Maximum atomic spin moments of crystals of space group Cmm2

The rows hold 8 crystals of space group Cmm2. Their maximum atomic spin moments are calculated values, obtained with r2SCAN in VASP 6.6.1. All crystal structures had been relaxed with PBEsol before these calculations. The mean atomic mass is not a calculated result. It follows from the formula.

| crystal | mean atomic mass (u) | max. spin moment of an atom (μB) |
|---|---|---|
| Fe7NiB4 | 41 | 2.4 |
| FeCo | 57 | 2.8 |
| KNaMn2Fe2As4 | 58 | 2.6 |
| Co13Rh3 | 67 | 1.9 |
| HfTi2NbO8 | 41 | 0.4 |
| Mg2Cr2P2BrCl | 41 | 3.8 |
| Ti2TaVS8 | 49 | 1.5 |
| Ti2TaVO8 | 38 | 1.7 |

At the top for maximum atomic spin moment stands Mg2Cr2P2BrCl, with 3.8 μB. At the bottom stands HfTi2NbO8, with 0.4 μB. Across these rows, mean atomic mass and maximum atomic spin moment vary without a clear pattern. Of the crystals, 3 contain titanium. Their mean maximum atomic spin moment is 1.2 μB, against 2.7 μB for the others.